### Calculated density and volume per atom for crystals of two elements

The values of density and volume per atom shown here for 10 crystals of two elements were obtained from calculations with MEAM, run in LAMMPS. The mean atomic mass is not a result of the calculations, but follows directly from the chemical formula.

| crystal | density (g/cm³) | volume per atom (Å³) | mean atomic mass (u) |
|---|---|---|---|
| Si5C (I-4m2) | 2.52 | 16.8 | 25.41 |
| MnFe2 (Cmmm) | 7.74 | 11.9 | 55.54 |
| Co2Cu (I4/mcm) | 7.99 | 12.6 | 60.47 |
| TiPd (CsCl type) | 8.21 | 15.6 | 77.14 |
| Fe3Pd (Cu3Au type) | 8.92 | 12.7 | 68.49 |
| NiCu (P-6m2) | 8.94 | 11.4 | 61.12 |
| Ni3Pd (Fm-3m) | 9.72 | 12.1 | 70.62 |
| NiPd (P-6m2) | 10.46 | 13.1 | 82.56 |
| CuPt (P4/mmm) | 15.90 | 13.5 | 129.31 |
| CuPt (CsCl type) | 16.71 | 12.9 | 129.31 |

There is a general tendency for a higher mean atomic mass to go with a higher density. A departure from this pattern is seen for TiPd and NiCu. Their mean atomic masses are 77.14 u and 61.12 u, so TiPd has the higher mean atomic mass, but the densities are 8.21 g/cm³ and 8.94 g/cm³, so the density of TiPd is lower. Each atom in TiPd occupies more volume than in NiCu, 15.6 Å³ against 11.4 Å³. Since density is the mean atomic mass divided by this volume, the larger volume makes TiPd the less dense of the two despite its heavier atoms. Averaged over the 4 crystals that contain copper, the density is 12.38 g/cm³, while the remaining crystals average 7.93 g/cm³. The density ranges from 2.52 g/cm³ for Si5C to 16.71 g/cm³ for CuPt (CsCl type).